Point defects in crystals that contain aluminium: maximum shift of a host atom and outward shift of the neighbours

This section treats 10 point defects in crystals that contain aluminium. The table gives their maximum shift of a host atom and outward shift of the neighbours, each computed with PET-OMAD-S in UPET.

```
crystal     crystal structure                                                             defect  max. shift of a host atom (Å)  mean outward shift of neighbours (Å)
Al6AsP5                 P-4m2                                 P-on-As antisite, cell of 48 atoms                           0.06                                −0.059
AlGaSbP                   R3m                                Sb-on-Al antisite, cell of 28 atoms                           0.20                                 0.182
Al5Cu4Ag                   Cm  Ag-on-Cu antisite (next to 2 Ag, 7 Al and 3 Cu), cell of 30 atoms                           0.09                                 0.050
Al4GaSb5                 Imm2                  Sb-on-Al antisite (site 2 of 2), cell of 50 atoms                           0.20                                 0.196
Al2In2As3P               Fmm2                                 P-on-Al antisite, cell of 40 atoms                           0.12                                −0.073
Al3NO3                   R-3m                                        O vacancy, cell of 27 atoms                           0.14                                −0.044
AlGaPN                   Pmm2                                       Al vacancy, cell of 31 atoms                           0.62                                 0.326
AlGaIn2O6                  R3                                In-on-Al antisite, cell of 40 atoms                           0.21                                 0.167
Hf4Al2CN                P-3m1                                  C-on-N antisite, cell of 32 atoms                           0.04                                 0.002
Ti3NbAl2C2               P3m1         Al-on-C antisite (next to 3 Nb and 3 Ti), cell of 32 atoms                           0.29                                 0.210
```

Crystals with a larger maximum shift of a host atom mostly have a larger outward shift of the neighbours as well. Compare the P-on-Al antisite in Al2In2As3P with the C-on-N antisite in Hf4Al2CN. The maximum shift of a host atom of the P-on-Al antisite in Al2In2As3P is larger (0.12 Å against 0.04 Å), while its outward shift of the neighbours is smaller (−0.073 Å against 0.002 Å).